Effective electron mass and minimum direct gap: results for crystals that contain oxygen

Here are the calculated effective electron mass and minimum direct gap of 10 crystals that contain oxygen. Method: WC, run in SIESTA. Before the calculations, the structures were relaxed with r2SCAN. The mean atomic mass was not computed. It is taken from each formula.

| crystal | structure | electron mass (mₑ) | minimum direct gap (eV) | mean atomic mass (u) |
|---|---|---|---|---|
| BaSn2PbO6 | P4/mmm | 0.2 | 1.46 | 67.8 |
| HfPbO3 | Amm2 | 0.3 | 2.76 | 86.7 |
| GeO2 | P6_222 | 0.4 | 3.15 | 34.9 |
| LuScAlInO6 | R3 | 0.4 | 3.58 | 45.8 |
| Ca3HfSnO7 | I4mm | 0.4 | 3.38 | 44.1 |
| Ba3WO6 | R-3 | 1.0 | 3.03 | 69.2 |
| TiO2 | P6_222 | 1.1 | 3.44 | 26.6 |
| LaLuY2O6 | Pm | 1.2 | 3.91 | 58.8 |
| LuYScAlO6 | R3 | 2.0 | 4.40 | 43.2 |
| SrWO4 | I4_1/a | 2.7 | 4.30 | 55.9 |

In most cases, the crystal with the larger minimum direct gap also has the larger effective electron mass. LuScAlInO6 is an exception. Its minimum direct gap is larger than that of Ba3WO6 (3.58 eV against 3.03 eV), but its effective electron mass is smaller (0.4 mₑ against 1.0 mₑ).

The 3 crystals that contain lutetium have a mean minimum direct gap of 3.96 eV. For the others, the mean is 3.07 eV. Of all crystals here, LuYScAlO6 has the largest minimum direct gap (4.40 eV) and BaSn2PbO6 the smallest minimum direct gap (1.46 eV).